**A table of density of states near the Fermi level, net spin moment per atom and work function for films with (110) faces that contain palladium**

Each row of the table is one of 9 films with (110) faces that contain palladium. The density of states near the Fermi level, net spin moment per atom and work function are given for each. The calculations used PBEsol and were run in the unnamed code.

| crystal | crystal structure | film | DOS within 0.2 eV of the Fermi level (states/eV per atom) | net moment per atom (μB) | work function (eV) |
|---|---|---|---|---|---|
| NiPd(110) | – | 8 Å, Ni at the surface | 1.668 | 0.561 | 5.087 |
| Ni5Cu2Pd3(110) | – | 9 Å, Cu at the surface | 1.601 | 0.415 | 4.855 |
| NiCuPd2(110) | – | 8 Å, Cu at the surface | 1.448 | 0.318 | 5.009 |
| CoNiPd2(110) | Pmm2 | 4.3 Å | 1.254 | 0.820 | 5.142 |
| MnCrNiPd(110) | – | 8 Å, Cr at the surface | 1.234 | 2.019 | 4.596 |
| MnCoNiPd(110) | – | 8 Å, Co at the surface | 1.122 | 1.623 | 4.837 |
| CoPd(110) | Pmmm | 4.2 Å | 0.986 | 1.075 | 5.152 |
| Mn2NiPd(110) | P4/mmm | 4.1 Å | 0.615 | 2.231 | 4.526 |
| Mn2FeCuPd2Si2(110) | – | 8 Å, Cu at the surface | 0.498 | 1.136 | 4.707 |

Start with the extremes. Mn2NiPd(110) has the largest net spin moment per atom in the table, at 2.231 μB. NiCuPd2(110) has the smallest, at 0.318 μB. Now compare density of states near the Fermi level and net spin moment per atom. Crystals with a higher density of states near the Fermi level mostly have a smaller net spin moment per atom. This is a tendency, not a strict rule. The trend does not hold for every pair. Compare NiPd(110) with NiCuPd2(110). The density of states near the Fermi level of NiPd(110) is 1.668 states/eV per atom, that of NiCuPd2(110) is 1.448 states/eV per atom. But the net spin moment per atom of NiPd(110) is larger, at 0.561 μB against 0.318 μB. Split the table in two. The 4 crystals that contain manganese have a mean net spin moment per atom of 1.752 μB. The others have a mean of 0.638 μB.